## Results for crystals of space group R-3m: minimum optical phonon frequency, elastic constant C44 and elastic constant C12

For 16 crystals of space group R-3m, the minimum optical phonon frequency, elastic constant C44 and elastic constant C12 were calculated with SevenNet-l3i5, using SevenNet, and the results are collected in the table.

```
crystal	min. optical phonon at Γ (cm⁻¹)	C44 (GPa)	C12 (GPa)
Cu3Rh3Sn2	37	3.4	151.8
ZnSnTe2	-72	4.0	44.4
LiDy4Cd2Fe	35	9.6	43.8
Ni3Cu3Sn2	29	9.9	148.6
NiIrSi4	61	14.4	113.9
Al4CuRu	59	18.4	76.0
GaInSb2	32	20.9	34.7
Fe3SnPb	46	23.4	82.5
Sn5Te2S3	-80	25.5	40.4
Ni2Cu3Rh3	47	26.9	156.7
FeNi4Pt2	41	54.6	210.8
Mn3Fe3Ge2	84	60.9	133.3
TiNbGe2	146	99.5	78.6
Hf2Sn3O10	70	133.2	125.2
Hf5CN4	66	143.1	173.8
Hf2Ta2NbC5	73	191.5	157.9
```

- Crystals with a higher elastic constant C44 tend to have a higher minimum optical phonon frequency as well.
- The elastic constant C44 of Sn5Te2S3 is higher than that of Cu3Rh3Sn2, 25.5 GPa compared with 3.4 GPa, and still its minimum optical phonon frequency is lower: -80 cm⁻¹ for Sn5Te2S3, 37 cm⁻¹ for Cu3Rh3Sn2.
- The highest minimum optical phonon frequency in this set belongs to TiNbGe2 (146 cm⁻¹) and the lowest to Sn5Te2S3 (-80 cm⁻¹).

When the table shows a negative phonon frequency, this is an imaginary frequency written in the usual way. It indicates that the structure is not stable in this form.